**Calculated band gaps of crystals of space group R-3 that contain tin**

I calculated the band gaps for 9 crystals of space group R-3 that contain tin with PBE, using GPAW, and list the results below. Before these calculations, I relaxed all structures with PBEsol. I did not calculate the mean atomic mass. It follows from the chemical formula.

```
crystal    band gap (eV)  mean atomic mass (u)
CaAl2SnO6            4.1                    31
CaSnO3               3.2                    41
TiSn3O8              2.1                    44
Ti3SnO8              1.7                    33
GeSn3O8              0.9                    46
ZnSnBr6              0.8                    83
Sn                   0.0                   119
PtSnBi2O6            0.0                    83
La2PtSnO6            0.0                    69
```

As a rule, a higher mean atomic mass goes with a smaller band gap here, with some exceptions. ZnSnBr6 goes against this. Its mean atomic mass is higher than that of La2PtSnO6 (83 u against 69 u), yet its band gap is larger (0.8 eV against 0.0 eV).